Maximum zone-centre phonon frequency without LO shift and minimum optical phonon frequency of crystals of space group I-4m2

Listed here are 12 crystals of space group I-4m2 with their maximum zone-centre phonon frequency without LO shift and minimum optical phonon frequency, as calculated with PET-OMat-S in UPET.

```
crystal    max. phonon at Γ, no LO shift (cm⁻¹)  min. optical phonon at Γ (cm⁻¹)
Hg3Te2Se                                  137.8                               25
SrZnPdGe2                                 194.7                               45
PdSiGe                                    200.2                              -34
Cd3Se2S                                   241.9                               41
NbRuGe2                                   274.0                              -71
HfTiS4                                    341.9                             -146
Ga2GeS4                                   345.5                             -170
Ga3Sb2P5                                  348.9                              -46
NbNiSi2                                   409.6                             -154
ScAlIn2N4                                 543.1                             -206
TiVCoSi2                                  571.8                              -81
SrMgTa2N4                                 677.8                             -110
```

No crystal here exceeds the minimum optical phonon frequency of SrZnPdGe2, which is 45 cm⁻¹, and none falls below that of ScAlIn2N4, which is -206 cm⁻¹. On the whole, the minimum optical phonon frequency is lower where the maximum zone-centre phonon frequency without LO shift is higher. TiVCoSi2 has a higher maximum zone-centre phonon frequency without LO shift than Ga2GeS4 (571.8 cm⁻¹ against 345.5 cm⁻¹), yet its minimum optical phonon frequency is higher: -81 cm⁻¹ against -170 cm⁻¹. Ga3Sb2P5 and HfTiS4 depart from the tendency as well. Although Ga3Sb2P5 has the higher maximum zone-centre phonon frequency without LO shift of the two (348.9 cm⁻¹ versus 341.9 cm⁻¹), its minimum optical phonon frequency (-46 cm⁻¹) is higher than that of HfTiS4 (-146 cm⁻¹). A near match in maximum zone-centre phonon frequency without LO shift (345.5 cm⁻¹ for Ga2GeS4, 348.9 cm⁻¹ for Ga3Sb2P5) does not bring a match in minimum optical phonon frequency, which is -170 cm⁻¹ and -46 cm⁻¹ respectively.

In the table of phonon frequencies, a negative value stands for an imaginary frequency. Where one appears, I take it to mean that the structure is not stable in this form.